For 12 crystals of space group Cmc2_1, the band gaps were calculated with LDA using Quantum ESPRESSO, and the results are collected below. Lattice parameters and atomic positions were fixed at the values from a PBEsol relaxation. The listed mean atomic mass derives from composition alone, not from the calculations.

```
crystal   band gap (eV)  mean atomic mass (u)
Li2SnO3           2.073                  30.1
NaSi2N3           4.232                  20.2
Na2SiO3           3.784                  20.3
Ge2N2O            2.765                  37.9
Cs2Te3            0.479                 129.7
Ti2N2O            2.086                  27.9
LiSi2N3           5.003                  17.5
Al2O3             4.106                  20.4
Ga2O3             2.466                  37.5
Cs2Se3            0.625                 100.5
Si2SnC3           2.381                  35.2
ZnCd2Te3          0.634                 112.2
```

Crystals with a higher mean atomic mass tend to have a smaller band gap. Exceptions exist. One is Ge2N2O, whose mean atomic mass of 37.9 u is higher than the 30.1 u of Li2SnO3, while its band gap of 2.765 eV is larger than the 2.073 eV of Li2SnO3.

As is usual for LDA, the calculated band gaps are likely smaller than measured ones.